This table summarizes density, shear modulus and longitudinal speed of sound of 9 crystals that contain gold, as computed at the SevenNet-0 level with SevenNet 0.13.0.

<table>
<tr><th>crystal</th><th>structure</th><th>density (g/cm³)</th><th>shear modulus (GPa)</th><th>longitudinal speed of sound (km/s)</th></tr>
<tr><td>RbSrAu10</td><td>P6/mmm</td><td>13.1</td><td>17.3</td><td>2.76</td></tr>
<tr><td>HfAu7Pt</td><td>Imm2</td><td>17.9</td><td>11.9</td><td>2.93</td></tr>
<tr><td>CaCuAuSn2</td><td>P-1</td><td>7.7</td><td>9.5</td><td>2.99</td></tr>
<tr><td>Cu5Au5Sn2</td><td>P2</td><td>13.0</td><td>10.3</td><td>3.18</td></tr>
<tr><td>Cu5Au3Sb8</td><td>P-3m1</td><td>9.2</td><td>11.9</td><td>3.27</td></tr>
<tr><td>AlAuSe2</td><td>P6_3/mmc</td><td>6.6</td><td>18.0</td><td>3.54</td></tr>
<tr><td>InAuO3</td><td>C2/c</td><td>8.4</td><td>32.4</td><td>3.63</td></tr>
<tr><td>Zr5HfAgAu2</td><td>Fmm2</td><td>9.9</td><td>21.5</td><td>3.79</td></tr>
<tr><td>MnCoNi5Au</td><td>Pmmm</td><td>10.6</td><td>53.5</td><td>4.91</td></tr>
</table>

Crystals with a higher longitudinal speed of sound tend to have a higher shear modulus as well. This does not hold for Cu5Au5Sn2 and RbSrAu10: Cu5Au5Sn2 has the higher longitudinal speed of sound (3.18 km/s against 2.76 km/s), but its shear modulus is lower (10.3 GPa against 17.3 GPa). Longitudinal speeds of sound range from 2.76 km/s for RbSrAu10 to 4.91 km/s for MnCoNi5Au.